# Computed volume per atom and band gap across crystals of space group P4mm that contain arsenic

Calculations with PBEsol in the unnamed code gave the volume per atom and band gap shown here. The set covers 10 crystals of space group P4mm that contain arsenic.

| crystal | volume per atom (Å³) | band gap (eV) |
|---|---|---|
| Cs2Ca2SbAs | 38.688 | 1.64 |
| Cs2Ca2AsP | 34.534 | 1.58 |
| SrMg2AsP | 26.591 | 1.54 |
| SrCd2AsP | 27.040 | 0.66 |
| Th2AsIO2 | 20.992 | 0.16 |
| TaVSi2As2 | 14.911 | 0.00 |
| Ca2In3As3 | 23.078 | 0.00 |
| Ca2Al3As3 | 19.985 | 0.00 |
| Ca2Cd3As3 | 22.122 | 0.00 |
| SrHg2AsP | 27.234 | 0.00 |

A larger band gap usually goes with a larger volume per atom in this table. Compare Th2AsIO2 and SrHg2AsP. Th2AsIO2 has the larger band gap, 0.16 eV against 0.00 eV. Its volume per atom, 20.992 Å³, is still smaller than the 27.234 Å³ of SrHg2AsP. Group 1: the 4 crystals that contain phosphorus, mean band gap 0.95 eV. Group 2: all others, mean band gap 0.30 eV.